**Computed surface energy and density of states near the Fermi level of selected films that contain tantalum**

The table lists the surface energy and density of states near the Fermi level of 10 films that contain tantalum, calculated with PBEsol in GPAW.

```
crystal	crystal structure	film	surface energy (J/m²)	DOS within 0.2 eV of the Fermi level (states/eV per atom)
TaW(100)	C2/m	6.4 Å	3.86	1.187
Ta3CN2(010)	Imm2	9.0 Å	3.83	0.504
TaMoC2(100)	Imm2	5.9 Å	3.21	0.505
Ta2NbIr(110)	Heusler	6.8 Å	2.87	0.989
TaSi2C3(11-20)	P3m1	7.9 Å	2.27	0.194
TiTaSi4(010)	Amm2	5.3 Å	2.14	0.641
TiTaAl6(010)	C2/m	5.7 Å	2.09	0.734
HfTa(11-20)	R-3m	6.1 Å	2.05	1.254
TiTaAl4(010)	Amm2	3.9 Å	2.00	0.712
Ta2NbTe6(010)	C2/m	5.4 Å	0.70	0.656
```

Among these crystals, the density of states near the Fermi level is highest for HfTa(11-20) (1.254 states/eV per atom) and lowest for TaSi2C3(11-20) (0.194 states/eV per atom). Comparing the surface energy with the density of states near the Fermi level across the table reveals no clear pattern. Grouping the crystals shows that the 3 which contain carbon reach a mean density of states near the Fermi level of 0.401 states/eV per atom, against 0.882 states/eV per atom for the others. With a surface energy of 2.09 J/m², TiTaAl6(010) is very close to HfTa(11-20) (2.05 J/m²), but its density of states near the Fermi level of 0.734 states/eV per atom differs clearly from the 1.254 states/eV per atom of HfTa(11-20).